**Calculated densities of states near the Fermi level for crystals of space group Pm**

Calculations with PBEsol in Quantum ESPRESSO give the densities of states near the Fermi level of 10 crystals of space group Pm. The table collects the results. Before these calculations, all structures were relaxed with PBE. One column differs in kind. The mean atomic mass follows from the formula and is not a calculated result.

```
crystal     DOS within 0.2 eV of the Fermi level (states/eV per atom)  mean atomic mass (u)
ZrTi2NbSi4                                                      0.468                    49
Hf2TiNiSi4                                                      0.521                    72
Ti3MoSi4                                                        0.603                    44
Ga4SbAs2N                                                       0.105                    71
TaNbSe5                                                         0.609                    96
Ni4Si3Ge                                                        0.300                    49
NiPd5SiGe2                                                      0.246                    85
ZrTi2MoSi4                                                      0.566                    49
Ni3RuSi4                                                        0.228                    49
MnCoSb2As2                                                      0.459                    85
```

The density of states near the Fermi level spans a range from 0.105 states/eV per atom for Ga4SbAs2N to 0.609 states/eV per atom for TaNbSe5. For these crystals, the density of states near the Fermi level and the mean atomic mass appear to be unrelated. A similar density of states near the Fermi level does not imply a similar mean atomic mass. For Ti3MoSi4 the values are 0.603 states/eV per atom and 44 u. For TaNbSe5 they are 0.609 states/eV per atom and 96 u. Of the crystals listed, 4 contain titanium. Their mean density of states near the Fermi level is 0.539 states/eV per atom. The mean for the remainder is 0.325 states/eV per atom.